### Crystals of space group R3m: minimum direct gaps

For 17 crystals of space group R3m, we compute the minimum direct gaps with LDA, using FLEUR, and collect the results in the table below. Before these calculations, we relax the crystal structures with PBEsol. The column for mean atomic mass needs no calculation, since the formula alone determines it.

```
crystal,minimum direct gap (eV),mean atomic mass (u)
Cd4Te3Se,0.16,113.93
RbGeI3,0.34,107.76
GeTe,0.56,100.11
MgZnTe2,1.18,86.22
Sc2Ni2SnTe,0.77,75.60
BaCaBr2F2,4.41,62.54
CdZnS2,1.14,60.48
AlInP2,1.43,50.94
BaCaCl2F2,5.36,47.72
ScInN2,1.37,46.95
ZrGe2SnO6,2.62,45.12
Zn3GaInO6,1.01,43.33
Al2AsP,2.09,39.96
Zn3AlInO6,1.33,39.45
GeSiC2,2.69,31.18
GaAlN2,2.71,31.18
Sc2O3,3.51,27.58
```

The minimum direct gap ranges from 0.16 eV for Cd4Te3Se up to 5.36 eV for BaCaCl2F2. Crystals with a higher mean atomic mass tend to have a smaller minimum direct gap. Compared with Zn3AlInO6, BaCaBr2F2 goes against the trend. It has a higher mean atomic mass, 62.54 u instead of 39.45 u, and still its minimum direct gap of 4.41 eV is larger than the 1.33 eV of Zn3AlInO6. The same happens with AlInP2 and Zn3GaInO6. AlInP2 has the higher mean atomic mass, at 50.94 u compared with 43.33 u for Zn3GaInO6, but its minimum direct gap is larger, at 1.43 eV against 1.01 eV. The mean atomic mass is almost the same for BaCaCl2F2 (47.72 u) and ScInN2 (46.95 u). Their minimum direct gaps, 5.36 eV and 1.37 eV, are clearly different.